**Computed density of states near the Fermi level and work function across films that contain silver**

The table below lists the calculated density of states near the Fermi level and work function of 13 films that contain silver. All values were obtained with r2SCAN in the unnamed plane-wave code. These calculations start from structures that had previously been relaxed with PBEsol.

| crystal | crystal structure | film | DOS within 0.2 eV of the Fermi level (states/eV per atom) | work function (eV) |
|---|---|---|---|---|
| AgAu5(110) | C2/m | 10.9 Å | 0.281 | 4.83 |
| MgNi2Ag2(100) | – | 8 Å, Mg at the surface | 0.643 | 3.71 |
| SrNiAgAs2(100) | I-4m2 | 8.5 Å | 0.494 | 3.79 |
| CuAgSn(001) | I4/mmm | 13.3 Å | 0.428 | 4.56 |
| Al5NiCu2Ag2(010) | Cm | 4.1 Å | 0.600 | 4.51 |
| LiAg(110) | – | 11 Å, Li at the surface | 0.290 | 3.46 |
| CoCuAg(11-20) | P3m1 | 5.3 Å | 0.522 | 4.27 |
| CoCu2Ag(11-20) | P-6m2 | 5.2 Å | 0.428 | 4.29 |
| SrAg2(110) | Imma | 4.0 Å | 0.342 | 2.82 |
| NiAg2Sn(100) | P4/nmm | 6.2 Å | 0.496 | 4.45 |
| Cu4Ag3Pt(11-20) | R3m | 6.8 Å | 0.292 | 4.37 |
| CoAg(11-20) | WC type | 9.3 Å | 0.609 | 4.23 |
| Zn3Ga3AgAu2(10-10) | – | 12 Å, Ag at the surface | 0.322 | 4.55 |

Of all entries, SrAg2(110) shows the smallest work function, 2.82 eV, and AgAu5(110) the largest, 4.83 eV. No clear connection between the work function and the density of states near the Fermi level can be seen in these data.